For 8 crystals of three elements, I calculated the volume per atom and density with LDA, using SIESTA. The values are collected below. The mean atomic mass follows from the formula alone and was not calculated. LDA usually gives volumes slightly smaller than measured, and therefore densities slightly too high.

| crystal | structure | mean atomic mass (u) | volume per atom (Å³) | density (g/cm³) |
|---|---|---|---|---|
| Nb2Si3C5 | R3m | 33.0 | 11.6 | 4.7 |
| Sc4InN5 | C2/m | 36.5 | 11.2 | 5.4 |
| Zn2Al5Cu3 | Cm | 45.6 | 14.0 | 5.4 |
| AuB3P3 | Pm | 46.0 | 16.0 | 4.8 |
| NbMo3S8 | Imm2 | 53.1 | 17.1 | 5.2 |
| Al4CuIr | P4/mmm | 60.6 | 16.1 | 6.3 |
| GaIn5N6 | P3m1 | 60.7 | 14.6 | 6.9 |
| TaNb5W6 | Cm | 145.7 | 16.2 | 14.9 |

Nb2Si3C5 shows the lowest density (4.7 g/cm³), and TaNb5W6 the highest (14.9 g/cm³). As a rule, though not without exceptions, a higher mean atomic mass goes together with a higher density in this table. This does not hold for AuB3P3 and Sc4InN5. Although the mean atomic mass of AuB3P3 is higher (46.0 u compared with 36.5 u), its density is lower (4.8 g/cm³ compared with 5.4 g/cm³). Since density is the mean atomic mass divided by the volume per atom, AuB3P3 can be less dense than Sc4InN5 while having heavier atoms. This is the case here because each atom of AuB3P3 occupies more volume, 16.0 Å³ compared with 11.2 Å³.